**Films that contain selenium and their electron affinity and ionisation energy**

The electron affinity and ionisation energy of 6 films that contain selenium were calculated with r2SCAN+D3(BJ)-ATM in the unnamed code, and the results are collected in the following table. Prior to these calculations, all structures were relaxed with r2SCAN.

| crystal | crystal structure | film | electron affinity (eV) | ionisation energy (eV) |
|---|---|---|---|---|
| Cd3Hg2Se2S3(11-20) | R3m | 6.4 Å | 4.29 | 5.81 |
| MgCd5SeS5(10-10) | P31m | 18.6 Å | 4.22 | 6.33 |
| Cu2GeSe3(010) | Cc | 11.9 Å | 4.59 | 4.90 |
| Zn4SeS3(11-20) | P3m1 | 9.6 Å | 3.32 | 6.20 |
| ZnCdSe2(11-20) | P3m1 | 8.2 Å | 3.88 | 6.10 |
| HfGeSe(100) | P4/nmm | 11.1 Å | 4.38 | 4.46 |

The electron affinity ranges from 3.32 eV for Zn4SeS3(11-20) to 4.59 eV for Cu2GeSe3(010). Ionisation energy and electron affinity are negatively correlated in this set: crystals whose ionisation energy is higher mostly have a smaller electron affinity. MgCd5SeS5(10-10) and Zn4SeS3(11-20) run counter to this tendency. With 6.33 eV, MgCd5SeS5(10-10) has a higher ionisation energy than Zn4SeS3(11-20) with 6.20 eV, but a larger electron affinity: 4.22 eV compared with 3.32 eV.